### Table of band gaps for crystals of space group R-3m

The table lists band gaps for 15 crystals of space group R-3m, calculated with G0W0@PBE in VASP 6.6.1. All structures used here come from a prior relaxation with PBE. The mean atomic mass needs no calculation, since the formula already fixes it.

```json
[
  {"crystal": "KBiS2", "band gap (eV)": 2.130, "mean atomic mass (u)": 78},
  {"crystal": "NaAsF4", "band gap (eV)": 5.996, "mean atomic mass (u)": 29},
  {"crystal": "LiScF4", "band gap (eV)": 10.371, "mean atomic mass (u)": 21},
  {"crystal": "Cs2BrCl", "band gap (eV)": 6.968, "mean atomic mass (u)": 95},
  {"crystal": "AgHF2", "band gap (eV)": 4.803, "mean atomic mass (u)": 37},
  {"crystal": "NaYF4", "band gap (eV)": 10.124, "mean atomic mass (u)": 31},
  {"crystal": "ZrHfO4", "band gap (eV)": 4.923, "mean atomic mass (u)": 56},
  {"crystal": "MgGeN2", "band gap (eV)": 3.393, "mean atomic mass (u)": 31},
  {"crystal": "RbBiO2", "band gap (eV)": 1.455, "mean atomic mass (u)": 82},
  {"crystal": "LiAsO2", "band gap (eV)": 1.682, "mean atomic mass (u)": 28},
  {"crystal": "AlAgO2", "band gap (eV)": 2.587, "mean atomic mass (u)": 42},
  {"crystal": "SiGe", "band gap (eV)": 0.924, "mean atomic mass (u)": 50},
  {"crystal": "Cs2IBr", "band gap (eV)": 6.145, "mean atomic mass (u)": 118},
  {"crystal": "KSbS2", "band gap (eV)": 1.560, "mean atomic mass (u)": 56},
  {"crystal": "RbYS2", "band gap (eV)": 3.861, "mean atomic mass (u)": 60}
]
```

The band gap ranges from 0.924 eV for SiGe up to 10.371 eV for LiScF4. The band gaps do not follow the mean atomic masses in any recognisable pattern. Of the crystals in the table, 4 contain fluorine. Their mean band gap is 7.824 eV, and that of the others is 3.239 eV.